Lattice parameter c and density of states near the Fermi level across a set of crystals of space group Cmmm that contain platinum

In this section we turn to 9 crystals of space group Cmmm that contain platinum, whose lattice parameter c and density of states near the Fermi level were calculated with PBE using SIESTA 5.4.2 and are set out in the table below. Unlike the other columns, the mean atomic mass requires no calculation of this kind, since it is fixed by the formula alone.

| crystal | c (Å) | DOS within 0.2 eV of the Fermi level (states/eV per atom) | mean atomic mass (u) |
|---|---|---|---|
| AgPt3 | 2.7839 | 0.925 | 173 |
| CoNiPt2 | 2.7053 | 1.277 | 127 |
| Cu5AgPt2 | 3.8454 | 0.367 | 102 |
| Co2NiPt | 2.6154 | 1.133 | 93 |
| Ni3Pt | 2.6350 | 1.619 | 93 |
| Fe2CoPt | 2.6728 | 0.951 | 91 |
| PtIrO4 | 3.2201 | 0.710 | 75 |
| PtRuS4 | 3.7530 | 0.944 | 71 |
| MnPtO4 | 3.0752 | 0.345 | 52 |

Among these crystals the lattice parameter c is largest for Cu5AgPt2, at 3.8454 Å, and smallest for Co2NiPt, at 2.6154 Å. The lattice parameter c broadly moves against the density of states near the Fermi level, so that crystals whose density of states near the Fermi level is higher tend to have a lattice parameter c that is smaller. Compare PtRuS4 and MnPtO4. Although the density of states near the Fermi level of PtRuS4 is higher (0.944 states/eV per atom against 0.345 states/eV per atom), its lattice parameter c (3.7530 Å) is larger than the 3.0752 Å of MnPtO4. A similar density of states near the Fermi level does not imply a similar lattice parameter c, as Fe2CoPt and PtRuS4 show: their densities of states near the Fermi level of 0.951 states/eV per atom and 0.944 states/eV per atom nearly coincide, while their lattice parameters c are 2.6728 Å and 3.7530 Å. Grouping the crystals shows a mean lattice parameter c of 2.6519 Å for the 3 that contain nickel, set against 3.2251 Å for all the others.